Table of point defects in crystals that contain magnesium with computed change in volume per atom and distance to the site's neighbours

For 7 point defects in crystals that contain magnesium, we calculated change in volume per atom and distance to the site's neighbours with r2SCAN+SOC as implemented in the unnamed plane-wave code, and the results are collected below.

```
crystal      crystal structure                      defect  change in volume (%)  mean distance to neighbours (Å)
BaMgF4                  Cmc2_1                    12.5% Cl                14.099                            2.432
Mg2InSn                   Cmmm                      25% Pb                 7.609                            3.277
MgZn3O4                     Pm  Ga-doped, cell of 32 atoms                 0.834                            1.879
MgZn2Hg2Te5              I-4m2  Al-doped, cell of 50 atoms                 0.283                            2.662
MgGeP2                   I-42d  Ga-doped, cell of 40 atoms                 0.120                            2.356
Mg2TaPt3                P4/mmm  Zn-doped, cell of 24 atoms                -0.824                            2.780
MgBi2O6               P4_2/mnm  As-doped, cell of 36 atoms                -3.255                            1.884
```

For these crystals, the change in volume per atom does not follow the distance to the site's neighbours in any consistent way. The largest change in volume per atom in the table belongs to BaMgF4 with 12.5% Cl (14.099 %), the smallest to As-doped MgBi2O6 (-3.255 %).